Take 8 crystals of four elements. Their minimum direct gaps were worked out with PBE in PySCF 2.15.1, and that is what the table shows. The geometries used here come from an earlier relaxation with rev-vdW-DF2. Keep in mind that the mean atomic mass is fixed by the formula and isn't calculated.

| crystal | minimum direct gap (eV) | mean atomic mass (u) |
|---|---|---|
| NbReW2S8 (Pmm2) | 1.27 | 75 |
| NbReW2Se8 (Pmm2) | 0.97 | 107 |
| WMoSe3S (P3m1) | 0.93 | 91 |
| Ge4TeSe2S (Pm) | 0.69 | 76 |
| NbReW2Te8 (Pmm2) | 0.62 | 139 |
| SnPbTeSe (Pmn2_1) | 0.59 | 133 |
| AlB3PN3 (P-6m2) | 0.55 | 17 |
| Sn4TeSeS2 (Pmm2) | 0.35 | 93 |

As far as this table goes, the minimum direct gap and the mean atomic mass have no clear connection. The 4 crystals that contain tungsten have a mean minimum direct gap of 0.95 eV, while the others average 0.54 eV.